## Calculated maximum instantaneous d-shell moment, maximum lasting d-shell moment and Sommerfeld coefficient for crystals of space group P4/mmm that contain platinum

For 11 crystals of space group P4/mmm that contain platinum, we calculated the maximum instantaneous d-shell moment, maximum lasting d-shell moment and Sommerfeld coefficient with PBEsol+DMFT in w2dynamics, and the results are listed in the table. The crystal structures were relaxed beforehand with a different method, r2SCAN. DMFT describes the paramagnet at 600 K. The mean atomic mass in the table is not a calculated result. It follows directly from the chemical formula.

| crystal | max. instantaneous moment of a d shell (μB) | mean atomic mass (u) | max. lasting moment of a d shell (μB) | Sommerfeld coefficient γ (mJ/(K²·mol of atoms)) |
|---|---|---|---|---|
| CoPt | 1.9 | 127 | 1.409 | 22.580 |
| MgNbPt2 | 1.7 | 127 | 0.100 | 0.874 |
| TiAl2Pt | 1.6 | 74 | 0.160 | 0.866 |
| PtRu | 1.6 | 148 | 0.261 | 3.818 |
| MgTiPt2 | 1.6 | 116 | 0.285 | 2.458 |
| Al2PtRu | 1.4 | 88 | 0.000 | 0.384 |
| PtRh | 1.3 | 149 | 0.205 | 4.863 |
| Pt3Rh | 1.3 | 172 | 0.267 | 5.493 |
| NiPt | 1.1 | 127 | 0.324 | 7.074 |
| NiPt3Si4Ge4 | 1.0 | 87 | 0.034 | 0.909 |
| PdPt | 0.8 | 151 | 0.088 | 4.107 |

If we sort the table by Sommerfeld coefficient, CoPt comes out on top with 22.580 mJ/(K²·mol of atoms) and Al2PtRu at the bottom with 0.384 mJ/(K²·mol of atoms). On the whole, Sommerfeld coefficient and maximum lasting d-shell moment move in the same direction here. Crystals with a larger Sommerfeld coefficient mostly show a larger maximum lasting d-shell moment. The tendency does not hold everywhere. Take PtRh and MgTiPt2: PtRh has the larger Sommerfeld coefficient, 4.863 mJ/(K²·mol of atoms) against 2.458 mJ/(K²·mol of atoms), but its maximum lasting d-shell moment of 0.205 μB is smaller than the 0.285 μB of MgTiPt2.